# On the band gaps of crystals of three elements

For 8 crystals of three elements we list here the band gaps, which were obtained from calculations with PW91, carried out in PySCF 2.15.1. The crystal structures used here had been relaxed beforehand with LDA. The column of mean atomic masses is derived from the formulae and does not depend on the calculations.

| crystal | mean atomic mass (u) | band gap (eV) |
|---|---|---|
| LaEuGe4 (P6/mmm) | 96.90 | 0.000 |
| K2SnCl6 (Fm-3m) | 45.51 | 2.204 |
| Ta6SnSb (Pm-3) | 165.77 | 0.000 |
| GePb2C (Pmn2_1) | 124.76 | 0.000 |
| Cs5SeCl3 (P-62m) | 94.43 | 0.973 |
| WSiGe (Cmcm) | 94.85 | 0.000 |
| BaZrO3 (cubic perovskite) | 55.31 | 3.186 |
| K5SeCl3 (P-62m) | 42.31 | 0.768 |

The band gap and the mean atomic mass tend to run in opposite directions: where the band gap is larger, the mean atomic mass is mostly lower. The tendency does not hold everywhere. Compared with K5SeCl3, BaZrO3 has the larger band gap (3.186 eV against 0.768 eV) but a mean atomic mass that is higher, 55.31 u against 42.31 u.